### Calculated band gaps for crystals of space group R3c

We use the unnamed code to calculate, with r2SCAN, the band gaps of 10 crystals of space group R3c. The table collects the results. PBEsol supplies the relaxed structures on which these calculations rest. The formula gives the mean atomic mass directly, independent of the calculations.

```
crystal  mean atomic mass (u)  band gap (eV)
HgPbF3                   93.0           0.00
InBiS3                   84.0           1.60
GaBiS3                   75.0           1.07
SrHgF3                   69.0           0.00
AlBiS3                   66.4           1.66
BiFeO3                   62.6           0.00
ScGaO3                   32.5           4.66
VCrO3                    30.2           0.00
AlGaO3                   28.9           4.71
TiAlO3                   24.6           0.00
```

The series AlBiS3 1.66 eV, GaBiS3 1.07 eV, InBiS3 1.60 eV changes one element down a group, and the band gap goes up at some steps and down at others. We see no clear link between the band gap and the mean atomic mass here. On average, the band gap is 3.48 eV for the 3 crystals that contain gallium and 0.47 eV for the others.